Table of band gap and effective hole mass for crystals that contain phosphorus

This table holds band gap and effective hole mass for 15 crystals that contain phosphorus. The values come from WC calculations in GPAW. The structures were relaxed beforehand with PBE. The column for mean atomic mass is derived from the formula alone.

| crystal | mean atomic mass (u) | band gap (eV) | hole mass (mₑ) |
|---|---|---|---|
| Al3In3As4P2 (C222) | 65.6 | 0.7 | 0.13 |
| AlGa2In3AsP5 (P1) | 61.7 | 0.6 | 0.14 |
| AlGaIn6P8 (P1) | 64.6 | 0.7 | 0.16 |
| Ga5AsP4 (Cm) | 54.7 | 1.2 | 0.16 |
| Al4Ga3As6P (Cm) | 57.0 | 1.1 | 0.17 |
| Ga3InP4 (Cm) | 56.0 | 0.9 | 0.20 |
| Al5GaIn6As2P10 (P1) | 56.4 | 1.0 | 0.20 |
| AlGa4P5 (Cm) | 46.1 | 1.5 | 0.22 |
| Al4SbAs2P (Cm) | 51.3 | 0.8 | 0.23 |
| AlInP2 (R3m) | 50.9 | 1.3 | 0.23 |
| Al5Sb2As2P (C2) | 55.9 | 1.2 | 0.24 |
| Al5Sb2AsP2 (P1) | 51.5 | 1.1 | 0.28 |
| Al5Sb2P3 (C2) | 47.1 | 1.1 | 0.32 |
| Al3GaB2AsP5 (Cm) | 33.5 | 0.7 | 0.33 |
| Al2Ga3InP6 (Pm) | 47.0 | 1.4 | 0.39 |

Effective hole mass and mean atomic mass mostly move in opposite directions here. One exception: Al5Sb2AsP2 has a larger effective hole mass than AlGa4P5 (0.28 mₑ against 0.22 mₑ), while its mean atomic mass is higher (51.5 u against 46.1 u). Al2Ga3InP6 has the largest effective hole mass in the table (0.39 mₑ), and Al3In3As4P2 has the smallest (0.13 mₑ). As is usual for WC, the calculated band gaps are expected to be smaller than measured ones.